Calculations with VASP at the rVV10 level supply the volume per atom, density of states near the Fermi level and density of the 9 crystals that contain ruthenium assembled in the table. Unlike the other entries, the mean atomic mass is taken from the formula rather than from the calculations.

| crystal | structure | volume per atom (Å³) | mean atomic mass (u) | DOS within 0.2 eV of the Fermi level (states/eV per atom) | density (g/cm³) |
|---|---|---|---|---|---|
| NbRu | CsCl type | 16.35 | 97.0 | 1.66 | 9.852 |
| NbRu3 | Cu3Au type | 15.14 | 99.0 | 1.19 | 10.858 |
| RuSi2 | fluorite | 15.69 | 52.4 | 0.80 | 5.545 |
| NbRuS4 | P-6m2 | 19.10 | 53.7 | 0.80 | 4.669 |
| RuPBr | P-6m2 | 22.06 | 70.6 | 0.67 | 5.318 |
| Al4Ni3Ru | P4/mmm | 12.63 | 48.1 | 0.37 | 6.327 |
| BaCaRuBO6 | F-43m | 10.99 | 38.5 | 0.35 | 5.824 |
| Ni2RuSi6 | P-3m1 | 14.31 | 43.0 | 0.29 | 4.990 |
| BaCaAlRuO6 | F-43m | 12.05 | 40.1 | 0.16 | 5.534 |

The data suggest that the density of states near the Fermi level is generally higher in crystals whose mean atomic mass is higher. One pair that goes against it is RuPBr and RuSi2. Although RuPBr has the higher mean atomic mass, 70.6 u compared with 52.4 u, its density of states near the Fermi level of 0.67 states/eV per atom is lower than the 0.80 states/eV per atom of RuSi2. At one end of the range of densities of states near the Fermi level stands NbRu with 1.66 states/eV per atom, at the other BaCaAlRuO6 with 0.16 states/eV per atom.